Results for crystals of the CdI2 type: elastic constant C12, elastic constant C11 and lattice parameter a

For 6 crystals of the CdI2 type, the elastic constant C12, elastic constant C11 and lattice parameter a given here were obtained from calculations with r2SCAN+D3(BJ), performed in the unnamed plane-wave code. The mean atomic mass given in the table is not a result of the calculations. It follows directly from the chemical formula.

\begin{tabular}{lrrrr}
\hline
crystal & C12 (GPa) & mean atomic mass (u) & C11 (GPa) & a (Å) \\
\hline
SiO2 & 123 & 20.0 & 552.20 & 2.6680 \\
SiS2 & 46 & 30.7 & 217.05 & 3.2746 \\
SiSe2 & 39 & 62.0 & 170.96 & 3.4783 \\
PtS2 & 64 & 86.4 & 215.10 & 3.5516 \\
PdSe2 & 58 & 88.1 & 147.87 & 3.7461 \\
PdTe2 & 50 & 120.5 & 127.67 & 4.0468 \\
\hline
\end{tabular}

Crystals with a higher mean atomic mass generally have a lower elastic constant C11, although the relation is not strict. One deviation concerns PtS2 and SiSe2. The mean atomic mass is higher for PtS2, at 86.4 u against 62.0 u, but the elastic constant C11 of PtS2, 215.10 GPa, is higher than that of SiSe2, 170.96 GPa. Taken as a group, the 3 crystals that contain silicon reach a mean elastic constant C11 of 313.40 GPa. The mean for the rest of the table is 163.55 GPa.